The numbers below are calculated, not measured. They give minimum direct gap, electron affinity and surface energy for 10 films with (11-20) faces that contain fluorine, from PBE runs in GPAW.

| crystal | crystal structure | film | minimum direct gap (eV) | electron affinity (eV) | surface energy (J/m²) |
|---|---|---|---|---|---|
| Sr2NF(11-20) | R-3m | 3.8 Å | 0.44 | 1.7 | 0.67 |
| KCaCO3F(11-20) | P-6m2 | 10.3 Å | 3.96 | 1.7 | 0.41 |
| RbAsF6(11-20) | R-3 | 7.8 Å | 5.18 | 4.2 | 0.06 |
| Cs2HF(11-20) | R-3m | 6.6 Å | 2.30 | 0.9 | 0.22 |
| BaCeO2F2(11-20) | R3m | 4.1 Å | 2.15 | 3.0 | 0.37 |
| NaHClF(11-20) | R3m | 4.1 Å | 5.33 | 2.2 | 0.08 |
| BaGeF6(11-20) | R-3m | 7.5 Å | 5.73 | 3.4 | 0.19 |
| CsBiF6(11-20) | R-3 | 12.4 Å | 2.97 | 6.5 | 0.06 |
| CsRbF2(11-20) | R-3m | 4.2 Å | 4.44 | 1.0 | 0.21 |
| NaInF4(11-20) | R-3m | 5.8 Å | 4.50 | 4.5 | 0.20 |

For electron affinity, CsBiF6(11-20) is at the top with 6.5 eV. Cs2HF(11-20) is at the bottom with 0.9 eV. Crystals with a larger electron affinity mostly have a lower surface energy. It's a tendency, not a rule. Compare Sr2NF(11-20) with Cs2HF(11-20). Sr2NF(11-20) has a larger electron affinity (1.7 eV against 0.9 eV). Its surface energy, though, is higher: 0.67 J/m² against 0.22 J/m². Another case is BaCeO2F2(11-20) against CsRbF2(11-20). With 3.0 eV against 1.0 eV, BaCeO2F2(11-20) has the larger electron affinity. Even so, its surface energy is higher: 0.37 J/m² for BaCeO2F2(11-20) and 0.21 J/m² for CsRbF2(11-20).